For this exercise we take 16 crystals that contain nitrogen and tabulate their volume per atom and density, values that were calculated with RPBE using VASP. Note that the column for the mean atomic mass comes from the formula alone and not from the calculations.

| crystal | structure | mean atomic mass (u) | volume per atom (Å³) | density (g/cm³) |
|---|---|---|---|---|
| MgSn2N2 | P-4m2 | 57.9 | 22.6 | 4.2 |
| ZnSn2N2 | P-4m2 | 66.2 | 18.6 | 5.9 |
| YN | rock salt | 51.5 | 15.1 | 5.7 |
| Ti3AlN | Pm-3m | 36.9 | 14.4 | 4.3 |
| Nb2N | P-3m1 | 66.6 | 14.0 | 7.9 |
| Ta2N | CdI2 type | 125.3 | 13.8 | 15.1 |
| ZrN | rock salt | 52.6 | 12.3 | 7.1 |
| GaN | zinc blende | 41.9 | 12.0 | 5.8 |
| TaN | WC type | 97.5 | 11.1 | 14.6 |
| TaN | NiAs type | 97.5 | 11.1 | 14.6 |
| TaN | rock salt | 97.5 | 10.9 | 14.8 |
| AlN | wurtzite | 20.5 | 10.8 | 3.2 |
| GaN | rock salt | 41.9 | 10.0 | 7.0 |
| MnFe2N2 | P-3m1 | 38.9 | 9.4 | 6.9 |
| Li2RuN2 | P-3m1 | 28.6 | 9.2 | 5.2 |
| AlN | rock salt | 20.5 | 8.6 | 4.0 |

Broadly speaking, the crystals with a higher density are also those with a higher mean atomic mass, though the link is a tendency rather than a rule. MnFe2N2 and MgSn2N2 go against this tendency. MnFe2N2 has the higher density (6.9 g/cm³ against 4.2 g/cm³), yet its mean atomic mass is lower: 38.9 u against 57.9 u. The heavier atoms of MgSn2N2 would by themselves raise its density, yet MgSn2N2 is still less dense than MnFe2N2. What makes the difference is that each of its atoms takes up more room, 22.6 Å³ against 9.4 Å³, and since density is mean atomic mass divided by volume per atom, this is enough to reverse the order. The 4 crystals that contain tantalum have a mean density of 14.8 g/cm³, while the others average 5.6 g/cm³. The density is highest for Ta2N, at 15.1 g/cm³, and lowest for AlN (wurtzite), at 3.2 g/cm³.